# Computed surface energy, work function and density of states near the Fermi level for a set of films with (10-10) faces

Here we compare 10 films with (10-10) faces in terms of their surface energy, work function and density of states near the Fermi level. The values were computed with PBE, using GPAW 26.7.0.

\begin{tabular}{lrrrrr}
\hline
crystal & crystal structure & film & surface energy (J/m²) & work function (eV) & DOS within 0.2 eV of the Fermi level (states/eV per atom) \\
\hline
LiC6(10-10) & P6/mmm & 11.2 Å & 3.857 & 5.246 & 0.290 \\
HfSi(10-10) & NiAs type & 6.5 Å & 1.352 & 4.477 & 0.323 \\
GaSn(10-10) & NiAs type & 11.5 Å & 0.429 & 3.942 & 0.429 \\
CuAu5Sn6(10-10) & P-3m1 & 11.4 Å & 0.589 & 4.277 & 0.512 \\
IrTe2(10-10) & CdI2 type & 13.6 Å & 0.681 & 4.691 & 0.606 \\
ZnPtSn2(10-10) & P-3m1 & 7.6 Å & 0.667 & 4.211 & 0.613 \\
AlNi(10-10) & R-3m & 5.5 Å & 1.635 & 4.335 & 0.741 \\
CoCu(10-10) & P-3m1 & 6.5 Å & 1.825 & 4.679 & 0.816 \\
VMoAs2(10-10) & P-3m1 & 8.6 Å & 1.325 & 4.606 & 0.957 \\
RhBi(10-10) & NiAs type & 3.6 Å & 0.903 & 4.536 & 1.524 \\
\hline
\end{tabular}

In this set, no crystal exceeds LiC6(10-10) in surface energy (3.857 J/m²), and none falls below GaSn(10-10) (0.429 J/m²). There is a general tendency for the surface energy to be higher where the work function is larger.

Compare IrTe2(10-10) with AlNi(10-10). Although IrTe2(10-10) has the larger work function (4.691 eV versus 4.335 eV), its surface energy of 0.681 J/m² is lower than that of AlNi(10-10), which is 1.635 J/m². If we separate out the 3 crystals that contain tin, their mean surface energy comes to 0.562 J/m², while the rest average 1.654 J/m².